Results for crystals of space group Pnnm: band gaps

Runs with r2SCAN in VASP 6.6.1 give the band gaps of 8 crystals of space group Pnnm shown below. These calculations use structures relaxed earlier with PBEsol. Unlike the other values, the mean atomic mass follows directly from the formula.

| crystal | band gap (eV) | mean atomic mass (u) |
|---|---|---|
| Mg3B2O6 | 6.2 | 17 |
| CaCl2 | 6.0 | 37 |
| CaBr2 | 5.2 | 67 |
| CaI2 | 3.9 | 98 |
| FeP2 | 0.7 | 39 |
| CoSe2 | 0.0 | 72 |
| CuSe2 | 0.0 | 74 |
| WSb2 | 0.0 | 142 |

The band gap declines through the series CaCl2 6.0 eV, CaBr2 5.2 eV, CaI2 3.9 eV, one group step at a time. Crystals with a larger band gap tend to have a lower mean atomic mass. Exceptions exist, among them CaI2 and CoSe2. The band gap of CaI2 is larger (3.9 eV versus 0.0 eV), while its mean atomic mass is higher (98 u versus 72 u). The 3 crystals that contain calcium have a mean band gap of 5.0 eV, the rest 1.4 eV.